This table collects density and volume per atom for 14 crystals of two elements, each calculated with B3LYP in VASP 6.6.1.

<table>
<tr><th>crystal</th><th>structure</th><th>density (g/cm³)</th><th>volume per atom (Å³)</th></tr>
<tr><td>PtSe</td><td>rock salt</td><td>11.86</td><td>19.18</td></tr>
<tr><td>PtSe</td><td>WC type</td><td>11.46</td><td>19.85</td></tr>
<tr><td>CdSe</td><td>rock salt</td><td>6.49</td><td>24.50</td></tr>
<tr><td>InTe</td><td>rock salt</td><td>6.29</td><td>31.99</td></tr>
<tr><td>BeTe</td><td>rock salt</td><td>5.63</td><td>20.14</td></tr>
<tr><td>ZrB</td><td>rock salt</td><td>5.63</td><td>15.05</td></tr>
<tr><td>InP</td><td>rock salt</td><td>5.55</td><td>21.80</td></tr>
<tr><td>MnO</td><td>rock salt</td><td>5.17</td><td>11.38</td></tr>
<tr><td>SnSe</td><td>zinc blende</td><td>4.09</td><td>40.11</td></tr>
<tr><td>BaS</td><td>rock salt</td><td>4.05</td><td>34.70</td></tr>
<tr><td>SiF</td><td>CsCl type</td><td>2.70</td><td>14.46</td></tr>
<tr><td>KBr</td><td>rock salt</td><td>2.58</td><td>38.30</td></tr>
<tr><td>LiCl</td><td>rock salt</td><td>2.04</td><td>17.29</td></tr>
<tr><td>KCl</td><td>rock salt</td><td>1.89</td><td>32.82</td></tr>
</table>

Of all entries, SnSe has the largest volume per atom (40.11 Å³) and MnO the smallest (11.38 Å³). Density does not follow volume per atom in any clear way here. For any crystal, density in g/cm³ is 1.6605 times the mean atomic mass in u, divided by the volume per atom in Å³. Close in volume per atom, at 19.85 Å³ and 20.14 Å³, the crystals PtSe (WC type) and BeTe are far apart in density, at 11.46 g/cm³ and 5.63 g/cm³.